This section collects density of states near the Fermi level, maximum atomic spin moment and degree of spin polarisation near the Fermi level for 8 crystals of two elements. The values are results of PBE calculations carried out with the unnamed plane-wave code. The crystal structures used here had been relaxed beforehand with PBEsol. The mean atomic mass requires no calculation of the crystal. It is obtained from the formula alone.

| crystal | structure | mean atomic mass (u) | DOS within 0.2 eV of the Fermi level (states/eV per atom) | max. spin moment of an atom (μB) | degree of spin polarisation (%) |
|---|---|---|---|---|---|
| Fe5Ni2 | C2/m | 56.66 | 1.0 | 2.40 | 18 |
| GaFe3 | Cu3Au type | 59.31 | 0.5 | 2.36 | 14 |
| FeCu | R-3m | 59.70 | 0.9 | 2.33 | 41 |
| Fe5Co2 | C2/m | 56.73 | 0.7 | 2.57 | 10 |
| Fe5Pt2 | C2/m | 95.63 | 1.0 | 2.74 | 53 |
| Fe7Co | Cmmm | 56.23 | 0.9 | 2.40 | 33 |
| Mn7Co | Cmmm | 55.44 | 1.5 | 2.12 | 74 |
| CoMo7 | Cmmm | 91.32 | 0.8 | 1.37 | 6 |

The highest density of states near the Fermi level in the table belongs to Mn7Co, at 1.5 states/eV per atom, and the lowest to GaFe3, at 0.5 states/eV per atom. There is a general tendency for the degree of spin polarisation near the Fermi level to be higher in crystals whose density of states near the Fermi level is higher. An exception is found in Fe5Ni2 and FeCu. The density of states near the Fermi level is 1.0 states/eV per atom for Fe5Ni2 and 0.9 states/eV per atom for FeCu, so Fe5Ni2 has the higher density of states near the Fermi level, while its degree of spin polarisation near the Fermi level, 18 %, is lower than that of FeCu, 41 %. The same kind of deviation is seen between CoMo7 and GaFe3. The density of states near the Fermi level of CoMo7 is higher than that of GaFe3 (0.8 states/eV per atom and 0.5 states/eV per atom), and yet the degree of spin polarisation near the Fermi level of CoMo7 is lower, at 6 % against 14 %.